What follows is a table of 9 films with (11-20) faces. The ionisation energy, band gap and electron affinity in it were calculated at the PBEsol level with SIESTA. The crystal structures were relaxed beforehand with PBE, not with the method used for these values.

| crystal | crystal structure | film | ionisation energy (eV) | band gap (eV) | electron affinity (eV) |
|---|---|---|---|---|---|
| LiBC(11-20) | P6_3/mmc | 6.9 Å | 4.435 | 1.031 | 3.405 |
| MgZnO2(11-20) | R3m | 6.5 Å | 5.367 | 2.100 | 3.267 |
| Mg4TeSe3(11-20) | R3m | 4.3 Å | 6.071 | 3.082 | 2.988 |
| Ga3AlAs4(11-20) | P3m1 | 10.1 Å | 5.130 | 1.317 | 3.812 |
| SiGe3(11-20) | R3m | 12.0 Å, H-capped | 4.306 | 0.832 | 3.474 |
| Al2PN(11-20) | R3m | 5.2 Å | 5.136 | 0.712 | 4.424 |
| ZnCdSeS(11-20) | P3m1 | 6.1 Å | 6.017 | 2.192 | 3.826 |
| Cs2PtI3Cl3(11-20) | R3m | 12.1 Å | 5.737 | 1.111 | 4.626 |
| GaInAsP(11-20) | R3m | 6.2 Å | 5.090 | 0.541 | 4.550 |

There is a general tendency for the band gap to be larger when the ionisation energy is higher, but it is a tendency, not a strict rule. Compare Al2PN(11-20) with LiBC(11-20). Although Al2PN(11-20) has the higher ionisation energy, 5.136 eV against 4.435 eV, its band gap of 0.712 eV is smaller than that of LiBC(11-20), 1.031 eV. Of all the entries, SiGe3(11-20) has the lowest ionisation energy (4.306 eV), while Mg4TeSe3(11-20) has the highest (6.071 eV).